**Poisson's ratio and density of crystals of space group I4/mmm**

The table lists 20 crystals of space group I4/mmm with their Poisson's ratio and density. All values were calculated with SevenNet-l3i5 in SevenNet 0.13.0.

```
crystal     Poisson's ratio  density (g/cm³)
Sn                     0.47              7.0
Ag2BC2                 0.44              6.5
TiH2                   0.42              3.8
Co4NiGe10              0.41              7.6
Mg2Bi                  0.40              5.5
Au3Pd5                 0.37             14.2
ZrW2Si2                0.36              9.9
PtRhIr2                0.35             19.2
Al4CoNiRu2             0.35              6.9
Sr5Ca3                 0.32              2.3
ThMn2Ge2               0.32              9.2
CoNi3                  0.31              9.0
Mn5CoPt2               0.31             12.1
Ca2In2O5               0.30              4.6
Ba2Sr2P2O              0.29              4.3
La2ScO2                0.28              4.2
K2CaF4                 0.26              2.4
Zr3C2N                 0.25              6.7
Hf3C2N                 0.25             12.9
Ti3C2N                 0.23              5.0
```

These crystals show no clear relation between Poisson's ratio and density. Split the table in two. The 3 crystals that contain nitrogen have a mean Poisson's ratio of 0.24. The others have a mean of 0.35. The highest Poisson's ratio belongs to Sn, with 0.47. The lowest Poisson's ratio belongs to Ti3C2N, with 0.23.